# Gap between filled and empty levels and defect formation energy for a set of point defects in crystals that contain carbon

Each row of the table below is one of 9 point defects in crystals that contain carbon. The columns give the gap between filled and empty levels and defect formation energy, which we calculated with PBE in GPAW.

```
crystal   crystal structure                                                                              defect  gap between filled and empty levels (eV)  defect formation energy (eV)
K2CaC2O6               R-3m                                                         C vacancy, cell of 32 atoms                                     0.045                         7.823
SiSnC2               P6_3mc                                                   Si interstitial, cell of 33 atoms                                     0.000                         6.299
Si4SnC5                 R3m                                                    C interstitial, cell of 31 atoms                                     0.191                         5.158
SrC2                 I4/mmm                                                         C vacancy, cell of 23 atoms                                     0.000                         3.274
TaNbC                  C2/m              C vacancy, +1.5% biaxial strain in the (11-20) plane, cell of 23 atoms                                     0.000                         3.103
GeSiC2                  R3m                          Ge-on-C antisite (next to 1 Ge and 3 Si), cell of 28 atoms                                     1.251                         3.091
SiC             zinc blende                                                    H interstitial, cell of 33 atoms                                     0.000                         2.693
Zn5TeC2               P-62m  Zn vacancy (site 2 of 2), −2% biaxial strain in the (0001) plane, cell of 23 atoms                                     0.000                         1.834
ZrSiC2                 P3m1                                   Zr-on-Si antisite (site 1 of 3), cell of 36 atoms                                     0.624                        -0.809
```

In this set of crystals, the defect formation energy told us little about the gap between filled and empty levels. We saw no clear pattern between them. The defect formation energy alone did not fix the gap between filled and empty levels. For example, the C vacancy in TaNbC (3.103 eV) and the Ge-on-C antisite in GeSiC2 (3.091 eV) were very close in defect formation energy, but their gap between filled and empty levels values, 0.000 eV and 1.251 eV, were clearly apart.